Using Quantum ESPRESSO with PBE, we computed the density and band gap of 9 crystals of space group R3m that contain tellurium. The results are listed in the table.

| crystal | density (g/cm³) | band gap (eV) |
|---|---|---|
| Cd3Hg2Te5 | 6.275 | 0.000 |
| Hg5Te3Se2 | 7.436 | 0.000 |
| LiSnTeSe | 5.468 | 0.000 |
| Cd5Te2S3 | 5.075 | 0.000 |
| Zn5TeSe2S2 | 4.831 | 0.235 |
| GeTe | 5.907 | 0.528 |
| MgCdTeS | 4.166 | 0.745 |
| MgZn3CdTe5 | 5.071 | 0.836 |
| KYTeS | 3.882 | 1.309 |

When the crystals were compared, those with a higher density mostly had a smaller band gap. The trend was broken by GeTe and Cd5Te2S3: although the density of GeTe (5.907 g/cm³) was higher than that of Cd5Te2S3 (5.075 g/cm³), its band gap (0.528 eV) was larger than that of Cd5Te2S3 (0.000 eV).

Cd5Te2S3 and MgZn3CdTe5 had almost the same density (5.075 g/cm³ and 5.071 g/cm³), but their band gap differed clearly, at 0.000 eV and 0.836 eV. For the 4 crystals that contain sulfur, the mean density came to 4.489 g/cm³, compared with 6.031 g/cm³ for all the others. The density ranged from 3.882 g/cm³ for KYTeS to 7.436 g/cm³ for Hg5Te3Se2.

Band gaps calculated with PBE are usually smaller than measured ones.